Crystals of space group R32: band gaps

The table below lists the band gaps of 16 crystals of space group R32, as calculated with HSE06 in VASP 6.6.1. The structures on which these results rest had been relaxed with r2SCAN beforehand. The mean atomic mass is given for reference. It is determined by the formula rather than by the calculations.

| crystal | mean atomic mass (u) | band gap (eV) |
|---|---|---|
| SrAl2PbO6 | 44.5 | 0.87 |
| LuYO3 | 62.4 | 5.96 |
| Mo3P2C | 60.3 | 0.00 |
| SrSc2B2O7 | 25.9 | 6.01 |
| SrAl2B2S7 | 32.3 | 3.50 |
| BaSc2B2O7 | 30.1 | 5.74 |
| ScGaO3 | 32.5 | 5.67 |
| YSc2AlO6 | 30.2 | 5.03 |
| ScAlO3 | 24.0 | 6.31 |
| Sc5AlN6 | 28.0 | 1.74 |
| SrAl2SnO6 | 35.6 | 2.10 |
| ScInO3 | 41.6 | 4.47 |
| BaTiAl2O6 | 33.5 | 2.80 |
| Au5Sn | 183.9 | 0.00 |
| KNb2CuO6 | 38.4 | 1.52 |
| Ag5Sn | 109.7 | 0.00 |

In most cases, the crystals whose band gap is larger are those whose mean atomic mass is lower. One exception is LuYO3. Its band gap of 5.96 eV exceeds the 1.74 eV of Sc5AlN6, while its mean atomic mass, at 62.4 u, is higher than that of Sc5AlN6, at 28.0 u. If we separate the 11 crystals that contain oxygen from the rest, we find a mean band gap of 4.23 eV for them and of 1.05 eV for the others. The band gap decreases steadily along ScAlO3 6.31 eV, ScGaO3 5.67 eV, ScInO3 4.47 eV, where one element is replaced by the next one down its group.